Values of surface energy and band gap for films that contain hydrogen

Each of the 12 films that contain hydrogen below is given with its surface energy and band gap. These were calculated with PBEsol in VASP 6.6.1.

| crystal | crystal structure | film | surface energy (J/m²) | band gap (eV) |
|---|---|---|---|---|
| LiAlH4(110) | P-43m | 11.3 Å | 0.2 | 3.58 |
| Cs2HF(11-20) | R-3m | 4.3 Å | 0.2 | 2.50 |
| K2PtH4(100) | I4/mmm | 5.7 Å | 0.2 | 3.03 |
| NaH(001) | rock salt | 21.6 Å | 0.2 | 3.25 |
| Li2HCl(11-20) | R-3m | 5.0 Å | 0.4 | 3.27 |
| BaInCuH6(110) | F-43m | 10.8 Å | 0.7 | 0.00 |
| Li4RhH4(001) | I4/m | 6.0 Å | 0.7 | 0.00 |
| La4H3N3(100) | P2/m | 18.0 Å | 0.7 | 1.26 |
| YbH2(001) | Pnma | 9.8 Å | 1.0 | 2.52 |
| SrAlGeH(11-20) | P3m1 | 4.2 Å | 1.0 | 0.46 |
| HfH2(100) | I4/mmm | 8.7 Å | 2.2 | 0.00 |
| Hf2HC(11-20) | R-3m | 4.9 Å | 2.9 | 0.00 |

A higher surface energy goes with a smaller band gap in most cases here. Compare Li2HCl(11-20) and Cs2HF(11-20). The surface energy is higher for Li2HCl(11-20) (0.4 J/m²) than for Cs2HF(11-20) (0.2 J/m²). The band gap is larger for Li2HCl(11-20) (3.27 eV) than for Cs2HF(11-20) (2.50 eV). YbH2(001) and BaInCuH6(110) likewise do not follow the tendency. With 1.0 J/m², the surface energy of YbH2(001) is higher than the 0.7 J/m² of BaInCuH6(110). Its band gap of 2.52 eV is nonetheless larger than 0.00 eV.